**Ionisation energy and effective electron mass for a set of sheets that contain sulfur**

Please find below the ionisation energy and effective electron mass of 6 sheets that contain sulfur, which I calculated with LDA in CP2K. For the structures themselves, I relied on an earlier relaxation with PBE+D3(BJ).

```json
[
  {"crystal": "ZnGa2S4", "form": "2 layers", "ionisation energy (eV)": 5.27, "electron mass (mₑ)": 0.165},
  {"crystal": "In3TeSeS", "form": "2 layers", "ionisation energy (eV)": 5.60, "electron mass (mₑ)": 0.152},
  {"crystal": "InS", "form": "5 layers", "ionisation energy (eV)": 5.70, "electron mass (mₑ)": 0.292},
  {"crystal": "MoS2", "form": "single layer", "ionisation energy (eV)": 6.03, "electron mass (mₑ)": 0.460},
  {"crystal": "In2SeS", "form": "2 layers", "ionisation energy (eV)": 6.12, "electron mass (mₑ)": 0.169},
  {"crystal": "ZrSn2S6", "form": "single layer", "ionisation energy (eV)": 6.76, "electron mass (mₑ)": 0.566}
]
```

The ionisation energy and the effective electron mass tend to rise together: crystals with a higher ionisation energy mostly show a larger effective electron mass. For In3TeSeS and ZnGa2S4 the tendency is reversed. The ionisation energy is 5.60 eV for In3TeSeS and 5.27 eV for ZnGa2S4, while the effective electron mass is 0.152 mₑ and 0.165 mₑ, so that the effective electron mass of In3TeSeS is smaller despite its higher ionisation energy. The ionisation energy is highest for ZrSn2S6 and lowest for ZnGa2S4, at 6.76 eV and 5.27 eV.